### Crystals that contain ruthenium: densities of states at the Fermi level

This table brings together 8 crystals that contain ruthenium and their densities of states at the Fermi level. The numbers come from r2SCAN calculations run in the unnamed code. The crystal structures had been relaxed beforehand with PBEsol. The mean atomic mass is fixed by the formula, so it is not a calculated result like the rest.

```json
[
  {"crystal": "CoCu4Ru", "structure": "P4/mmm", "mean atomic mass (u)": 69, "DOS at the Fermi level (states/eV per atom)": 0.65},
  {"crystal": "RuWO5", "structure": "Amm2", "mean atomic mass (u)": 52, "DOS at the Fermi level (states/eV per atom)": 0.23},
  {"crystal": "NbRu2PbO6", "structure": "P4/mmm", "mean atomic mass (u)": 60, "DOS at the Fermi level (states/eV per atom)": 0.54},
  {"crystal": "Ta4CoRu", "structure": "P4/mmm", "mean atomic mass (u)": 147, "DOS at the Fermi level (states/eV per atom)": 0.63},
  {"crystal": "CoRuSi4", "structure": "P4/mmm", "mean atomic mass (u)": 45, "DOS at the Fermi level (states/eV per atom)": 0.36},
  {"crystal": "Ir3RuSn4", "structure": "R3", "mean atomic mass (u)": 144, "DOS at the Fermi level (states/eV per atom)": 0.71},
  {"crystal": "HfRu2PbO6", "structure": "P4/mmm", "mean atomic mass (u)": 68, "DOS at the Fermi level (states/eV per atom)": 0.56},
  {"crystal": "V4CoRu", "structure": "P4/mmm", "mean atomic mass (u)": 61, "DOS at the Fermi level (states/eV per atom)": 1.43}
]
```

Looking down the density of states at the Fermi level column, the largest value belongs to V4CoRu (1.43 states/eV per atom) and the smallest to RuWO5 (0.23 states/eV per atom). As a rule of thumb, the density of states at the Fermi level tends to be higher where the mean atomic mass is higher. There are exceptions. Ta4CoRu goes against this: its mean atomic mass is higher than that of V4CoRu (147 u against 61 u), yet its density of states at the Fermi level is lower (0.63 states/eV per atom against 1.43 states/eV per atom). The mean density of states at the Fermi level is 0.44 states/eV per atom among the 3 crystals that contain oxygen, compared with 0.76 states/eV per atom among the rest.